# Calculated degree of spin polarisation near the Fermi level, maximum atomic spin moment and volume per atom of crystals that contain chromium

Listed below are the degree of spin polarisation near the Fermi level, maximum atomic spin moment and volume per atom of 19 crystals that contain chromium. The numbers come from calculations with PBEsol as the method and GPAW 26.7.0 as the code.

```
crystal                   degree of spin polarisation (%)  max. spin moment of an atom (μB)  volume per atom (Å³)
CrFe3 (P4/mmm)                                       35.8                              2.44                 11.02
MnCrTe2 (Pmma)                                        9.1                              3.53                 21.01
HfCrAlN3 (I4mm)                                      38.1                              2.24                  9.70
BaCrTeS (Pmm2)                                       99.5                              3.31                 27.78
CrFeTe2 (P-3m1)                                      69.6                              2.81                 18.47
CsCrCl3 (P6_3/mmc)                                   99.7                              3.38                 26.50
CrNiGe (P6_3/mmc)                                     1.5                              1.63                 12.06
CrHg2Ge2 (Imm2)                                      21.9                              3.38                 21.26
CrFeTeSe (P3m1)                                      72.2                              2.83                 17.03
Cr2Te3 (R-3)                                         47.6                              2.63                 22.81
CrAs (NiAs type)                                     22.2                              2.17                 15.36
CrFeSb2 (P-3m1)                                      55.6                              2.46                 17.72
NbCrPb (P-62m)                                       15.3                              2.28                 17.94
NbCrSe2 (P-6m2)                                      37.5                              3.43                 20.34
TiCrCN (R3m)                                         43.1                              1.58                  8.99
HfTaCrN3 (Imm2)                                       2.4                              2.05                 10.25
CrAl2FeGe2 (P-4m2)                                   27.1                              1.71                 14.59
Cr4CN3 (Cmmm)                                        36.0                              1.75                  8.32
KCrF3 (cubic perovskite)                            100.0                              3.51                 14.02
```

In the volume per atom column, the top value is found for BaCrTeS and the bottom value for Cr4CN3, 27.78 Å³ and 8.32 Å³ respectively. Crystals with a larger maximum atomic spin moment tend to have a larger volume per atom as well. The maximum atomic spin moment of KCrF3 is larger than that of Cr2Te3, 3.51 μB compared with 2.63 μB, and still its volume per atom is smaller: 14.02 Å³ for KCrF3, 22.81 Å³ for Cr2Te3. Another case of this kind involves MnCrTe2 and BaCrTeS. Although MnCrTe2 has the larger maximum atomic spin moment of the two, 3.53 μB compared with 3.31 μB, its volume per atom of 21.01 Å³ is smaller than the value of 27.78 Å³ found for BaCrTeS. A mean volume per atom of 9.31 Å³ is found for the 4 crystals that contain nitrogen, compared with 18.53 Å³ for all others. With a maximum atomic spin moment of 2.24 μB for HfCrAlN3 and 2.28 μB for NbCrPb, the two crystals are almost alike in this respect, yet their volume per atom differs markedly, 9.70 Å³ compared with 17.94 Å³.

The calculations describe each crystal as given, but they do not tell whether all of them can be made. Some of them exist only on paper.